Calculations with PBEsol, carried out in VASP 6.6.1, provide the change in volume per atom, substitution energy and distance to the site's neighbours of the 15 point defects in crystals that contain indium listed below.

```
crystal     crystal structure                                                               defect  change in volume (%)  substitution energy (eV)  mean distance to neighbours (Å)
AlInO3                    R3c                                            W-doped, cell of 40 atoms                   0.2                       2.4                             2.10
GaInN2                    R3m                                            O-doped, cell of 28 atoms                   0.8                      -2.2                             2.12
GaInP2                    R3m                                            S-doped, cell of 28 atoms                   0.3                       0.1                             2.31
In2B2AsP3                  Pm                                           Ge-doped, cell of 32 atoms                  -1.6                      -0.3                             2.34
ScInN2                 P4/mmm                                           Cd-doped, cell of 32 atoms                   0.2                       1.5                             2.34
InAs                     R-3m  Fe-doped, +0.8% biaxial strain in the (111) plane, cell of 32 atoms                  -0.6                       0.3                             2.35
Al3In2AsP4                R3m                                           Ge-doped, cell of 40 atoms                  -1.2                       1.0                             2.38
Al2InAs3                 P3m1   Mg-doped, −1% biaxial strain in the (0001) plane, cell of 24 atoms                   1.1                       0.5                             2.55
InAgSe2                  R-3m                                           Ga-doped, cell of 28 atoms                  -1.3                       0.2                             2.66
In2Pt            antifluorite                                           Zn-doped, cell of 24 atoms                  -1.3                       0.4                             2.72
GaIn2Sb2As             Pmn2_1                                           Se-doped, cell of 24 atoms                   1.6                      -0.1                             2.73
Ga2In4As5P               P3m1                                           Sn-doped, cell of 36 atoms                   1.2                       1.3                             2.73
GaIn2Sb3                 P3m1                                           Cd-doped, cell of 24 atoms                  -0.6                       0.4                             2.75
In7Te10                   R32                                            I-doped, cell of 34 atoms                   0.0                      -0.1                             2.88
In3Sb2As                P-3m1                                           Se-doped, cell of 24 atoms                   0.6                      -0.9                             2.91
```

The largest change in volume per atom in the table belongs to Se-doped GaIn2Sb2As (1.6 %). The smallest belongs to Ge-doped In2B2AsP3 (-1.6 %). The values of change in volume per atom do not follow those of distance to the site's neighbours in any recognizable pattern here. Only neutral defects are considered here. Atoms added or removed are exchanged with the pure elements.